Maximum zone-centre phonon frequency without LO shift, Young's modulus and longitudinal speed of sound of crystals that contain silicon

The following table collects maximum zone-centre phonon frequency without LO shift, Young's modulus and longitudinal speed of sound for 16 crystals that contain silicon. These are calculated values, obtained with PBEsol using VASP.

```
crystal,structure,"max. phonon at Γ, no LO shift (cm⁻¹)",Young's modulus (GPa),longitudinal speed of sound (km/s)
Si3Pb,P-4m2,441.10,94.92,4.840
NiSi,P4/mmm,271.29,76.58,5.944
BaSi2,P-3m1,413.76,93.47,4.982
ZnSiN2,R3m,999.04,240.28,8.014
Si3N4,Fd-3m,953.23,599.31,12.716
ZrCu2Si2,I4/mmm,531.75,193.63,6.295
Si2Ge3Sn,Imm2,396.68,115.79,5.325
Si5Pb,P3m1,468.94,91.87,5.320
NiSiGe,half-Heusler,273.60,113.04,5.564
TiNiSi,Pnma,436.10,279.84,7.596
ZrTi2SiO8,Cmmm,817.43,303.07,9.152
Si2GeSnO8,Cmm2,864.58,366.51,8.869
Cr2WSi6,C222,476.97,386.41,7.921
Si2Sn,P3m1,456.55,103.41,5.582
Si9Pb,Imm2,497.07,123.11,6.459
SiSn2PbO8,Cmmm,756.78,233.83,6.562
```

If we compare the longitudinal speed of sound with the Young's modulus, we see a general tendency for a higher longitudinal speed of sound to come with a higher Young's modulus. The tendency is not without exceptions. Compare NiSi with Si3Pb: the longitudinal speed of sound of NiSi, 5.944 km/s, is higher than the 4.840 km/s of Si3Pb, and yet the Young's modulus of NiSi, 76.58 GPa, is lower than that of Si3Pb, 94.92 GPa. Among the crystals in the table, Si3N4 has the highest longitudinal speed of sound (12.716 km/s), and Si3Pb has the lowest longitudinal speed of sound (4.840 km/s).